**Calculated density, volume per atom and elastic constant C44 of crystals that contain arsenic**

The table below collects the density, volume per atom and elastic constant C44 for 10 crystals that contain arsenic. Every value comes from an r2SCAN+D3(BJ) calculation carried out in the unnamed code.

| crystal | structure | density (g/cm³) | volume per atom (Å³) | C44 (GPa) |
|---|---|---|---|---|
| Al3AsP2 | P3m1 | 2.87 | 21.031 | 43.6 |
| Al2AsP | R3m | 3.10 | 21.409 | 42.6 |
| AlInAsP | P3m1 | 4.30 | 23.901 | 30.6 |
| Al3Ga2InAs6 | P31m | 4.65 | 23.335 | 34.1 |
| AlInSbAs | P3m1 | 4.94 | 28.460 | 23.7 |
| In2AsP | R3m | 5.21 | 26.722 | 27.6 |
| CdAsSe3 | R-3 | 5.47 | 25.745 | 8.9 |
| InAs | zinc blende | 5.61 | 28.082 | 39.0 |
| TiNbAsC | P4/mmm | 6.74 | 14.035 | 75.8 |
| TaAs | I4_1md | 12.43 | 17.095 | 100.9 |

The elastic constant C44 ranges from 8.9 GPa for CdAsSe3 up to 100.9 GPa for TaAs. Across the table, crystals with a larger volume per atom tend to have a lower elastic constant C44, although the trend is not strict. An example that runs the other way is InAs, whose volume per atom of 28.082 Å³ is larger than the 23.901 Å³ of AlInAsP, while its elastic constant C44, 39.0 GPa, is higher than the 30.6 GPa found for AlInAsP. The mean elastic constant C44 is 31.0 GPa among the 5 crystals that contain indium and 54.4 GPa among the rest.